## Calculated formation energy and band gap of crystals that contain rubidium

The following formation energy and band gap of 10 crystals that contain rubidium come from calculations I ran in Quantum ESPRESSO with PBEsol. Note on the table: the mean atomic mass is taken from the formula and is not a calculated quantity. Some of these crystals exist only on paper, and calculations of this kind do not show which of them can be made.

```
crystal             formation energy (eV/atom)  band gap (eV)  mean atomic mass (u)
RbTl6Au4 (P-6m2)                       -0.0938            0.0                 190.9
RbSn3 (P6_3/mmc)                       -0.1592            0.0                 110.4
Rb3AuGe4 (Pmmn)                        -0.2559            0.8                  93.0
RbBaInP2 (P-4m2)                       -0.3073            0.0                  79.9
Rb2LiTe3 (Cmcm)                        -0.7214            0.0                  93.4
RbInCu2O4 (Amm2)                       -0.7632            0.0                  48.9
RbHS (P2_1/m)                          -0.7993            3.0                  39.5
CsRbSe (P4/nmm)                        -1.0775            1.8                  99.1
Rb2LiRhCl6 (P-3m1)                     -1.5190            1.6                  49.3
Rb2CdCl4 (I4/mmm)                      -1.6537            3.1                  60.7
```

As a rule, a higher formation energy goes with a smaller band gap here, with some exceptions. The tendency does not hold for Rb3AuGe4 and RbInCu2O4. Although Rb3AuGe4 has the higher formation energy, -0.2559 eV/atom compared with -0.7632 eV/atom, its band gap of 0.8 eV is larger than the 0.0 eV of RbInCu2O4.